This exercise uses 16 crystals of space group P3m1. Their density, formation energy and density of states near the Fermi level come from calculations with PBEsol in VASP 6.6.1.

```json
[
  {"crystal": "TiTaN2", "density (g/cm³)": 8.6, "formation energy (eV/atom)": -1.173, "DOS within 0.2 eV of the Fermi level (states/eV per atom)": 0.71},
  {"crystal": "TiVMoN3", "density (g/cm³)": 7.1, "formation energy (eV/atom)": -1.175, "DOS within 0.2 eV of the Fermi level (states/eV per atom)": 0.50},
  {"crystal": "In2Ni2Pd", "density (g/cm³)": 9.3, "formation energy (eV/atom)": -0.208, "DOS within 0.2 eV of the Fermi level (states/eV per atom)": 0.54},
  {"crystal": "Ge5Pb2C", "density (g/cm³)": 6.9, "formation energy (eV/atom)": 0.656, "DOS within 0.2 eV of the Fermi level (states/eV per atom)": 0.30},
  {"crystal": "Al4Ir2Ru2Mo", "density (g/cm³)": 8.7, "formation energy (eV/atom)": -0.105, "DOS within 0.2 eV of the Fermi level (states/eV per atom)": 0.77},
  {"crystal": "InCoNi2Sb", "density (g/cm³)": 9.1, "formation energy (eV/atom)": -0.060, "DOS within 0.2 eV of the Fermi level (states/eV per atom)": 0.76},
  {"crystal": "NiPd2RuSi2", "density (g/cm³)": 9.2, "formation energy (eV/atom)": -0.465, "DOS within 0.2 eV of the Fermi level (states/eV per atom)": 0.51},
  {"crystal": "AuPdSnBi", "density (g/cm³)": 11.7, "formation energy (eV/atom)": -0.278, "DOS within 0.2 eV of the Fermi level (states/eV per atom)": 0.42},
  {"crystal": "GaBSbP3", "density (g/cm³)": 4.2, "formation energy (eV/atom)": 0.096, "DOS within 0.2 eV of the Fermi level (states/eV per atom)": 0.31},
  {"crystal": "Al3NiAg", "density (g/cm³)": 5.4, "formation energy (eV/atom)": -0.326, "DOS within 0.2 eV of the Fermi level (states/eV per atom)": 0.20},
  {"crystal": "TiTeO", "density (g/cm³)": 5.7, "formation energy (eV/atom)": -1.752, "DOS within 0.2 eV of the Fermi level (states/eV per atom)": 0.67},
  {"crystal": "Nb3CrMoN5", "density (g/cm³)": 8.3, "formation energy (eV/atom)": -1.018, "DOS within 0.2 eV of the Fermi level (states/eV per atom)": 0.44},
  {"crystal": "Al3CoNiRu", "density (g/cm³)": 6.9, "formation energy (eV/atom)": -0.655, "DOS within 0.2 eV of the Fermi level (states/eV per atom)": 0.46},
  {"crystal": "ZrTi2CN2", "density (g/cm³)": 6.0, "formation energy (eV/atom)": -1.575, "DOS within 0.2 eV of the Fermi level (states/eV per atom)": 0.37},
  {"crystal": "Si3Ge2Sn", "density (g/cm³)": 4.2, "formation energy (eV/atom)": 0.088, "DOS within 0.2 eV of the Fermi level (states/eV per atom)": 0.10},
  {"crystal": "GaSbPN", "density (g/cm³)": 5.7, "formation energy (eV/atom)": -0.009, "DOS within 0.2 eV of the Fermi level (states/eV per atom)": 0.27}
]
```

As a rule, the density is higher in the crystals whose density of states near the Fermi level is higher. The rule is not strict. The trend has exceptions. One is TiTeO. Its density of states near the Fermi level is 0.67 states/eV per atom, above the 0.42 states/eV per atom of AuPdSnBi. But its density, 5.7 g/cm³, is lower than the 11.7 g/cm³ of AuPdSnBi. Likewise, TiTaN2 does not follow the trend when set beside NiPd2RuSi2. It has a higher density of states near the Fermi level (0.71 states/eV per atom against 0.51 states/eV per atom). Yet its density is lower (8.6 g/cm³ against 9.2 g/cm³). 3 crystals in the table contain palladium. Their mean density is 10.1 g/cm³. The other crystals have a mean density of 6.7 g/cm³.